Results for films that contain oxygen: minimum direct gap, ionisation energy and electron affinity

This table holds calculated values of minimum direct gap, ionisation energy and electron affinity for 18 films that contain oxygen. The calculations used LDA and were run in CP2K. The crystal structures had been relaxed with PBE before these calculations.

```
crystal          crystal structure    film  minimum direct gap (eV)  ionisation energy (eV)  electron affinity (eV)
La2SO6(001)                   C2/c   8.1 Å                     4.23                     5.2                    1.15
Y2O3(0001)                    R-3c  10.1 Å                     2.66                     3.9                    1.38
Cs6IClO2(11-20)              P-6m2  16.2 Å                     1.00                     2.4                    1.41
Cs2HgO2(110)                I4/mmm   6.4 Å                     1.97                     3.7                    1.70
ZrO2(010)                   P2_1/c  10.5 Å                     2.15                     4.0                    1.85
La2O3(0001)                  P-3m1  18.5 Å                     3.92                     5.9                    2.08
ScHO2(010)                    Pnma   4.9 Å                     3.43                     5.6                    2.23
Y2Si2O7(110)                  C2/m  16.3 Å                     4.07                     6.7                    2.60
ScAlO3(11-20)                  R3c   5.1 Å                     3.73                     6.8                    3.06
ZrTiPb2O6(010)                Amm2  16.1 Å                     2.35                     5.7                    3.39
LaInCu2O4(010)                C2/m   5.5 Å                     1.00                     4.3                    3.43
ScInO3(0001)                   R-3  14.5 Å                     2.68                     6.5                    3.85
ScInCdO4(11-20)                R3m   3.5 Å                     1.73                     6.4                    4.65
MgZnCdO3(11-20)               P3m1   6.3 Å                     0.91                     5.5                    4.66
ZnO(110)               zinc blende   4.9 Å                     1.51                     6.3                    4.82
Ag2O(111)                    Pn-3m   8.3 Å                     0.47                     5.6                    5.15
Ag2O3(010)                    Fdd2  13.0 Å                     0.29                     7.1                    6.91
TiSiO4(010)                   Cmmm   9.5 Å                     0.44                     7.8                    7.39
```

Of all entries, TiSiO4(010) has the highest ionisation energy, 7.8 eV, and Cs6IClO2(11-20) the lowest, 2.4 eV. As the ionisation energy grows, the electron affinity tends to grow with it, though not in every case.

Compare ScAlO3(11-20) and Ag2O(111): the ionisation energy is 6.8 eV for ScAlO3(11-20) and 5.6 eV for Ag2O(111), while the electron affinity is 3.06 eV and 5.15 eV. Against the tendency, the electron affinity of ScAlO3(11-20) is smaller. Y2Si2O7(110) and MgZnCdO3(11-20) do not follow the tendency either. Y2Si2O7(110) reaches the higher ionisation energy of the two (6.7 eV against 5.5 eV), yet its electron affinity (2.60 eV) is smaller than that of MgZnCdO3(11-20) (4.66 eV).